**Distance to the site's neighbours and change in volume per atom of point defects in crystals that contain carbon**

The table covers 9 point defects in crystals that contain carbon. Its columns give the distance to the site's neighbours and change in volume per atom, computed with PET-OMat-S in UPET 0.3.1.

| crystal | crystal structure | defect | mean distance to neighbours (Å) | change in volume (%) |
|---|---|---|---|---|
| Ti2Si3C5 | R3m | 20% N | 1.94 | −1.7 |
| TiAlMo2C2 | P6_3/mmc | 25% V | 2.02 | −1.3 |
| NbSiC2 | P3m1 | W-doped, cell of 32 atoms | 2.03 | −0.8 |
| SiC | R3m | 4.17% N | 1.92 | −0.6 |
| Hf5VC2N4 | Cm | Zr-doped, cell of 36 atoms | 2.28 | 0.4 |
| Si3Ge2Sn2C3 | P3m1 | Sb-doped, cell of 30 atoms | 2.21 | 0.4 |
| SiSnC2 | P6_3mc | B-doped, cell of 32 atoms | 2.09 | 1.3 |
| TaNbC | P3m1 | 16.7% Pb | 2.63 | 2.8 |
| Si3C | P-4m2 | 16.7% Sb | 2.52 | 8.4 |

The largest distance to the site's neighbours belongs to TaNbC with 16.7% Pb, with 2.63 Å. The smallest distance to the site's neighbours belongs to SiC with 4.17% N, with 1.92 Å. Crystals with a larger change in volume per atom tend to have a larger distance to the site's neighbours as well. The rule is not strict. SiC with 4.17% N and TiAlMo2C2 with 25% V break the pattern. With −0.6 % against −1.3 %, SiC with 4.17% N has the larger change in volume per atom. Its distance to the site's neighbours of 1.92 Å is smaller than the 2.02 Å of TiAlMo2C2 with 25% V.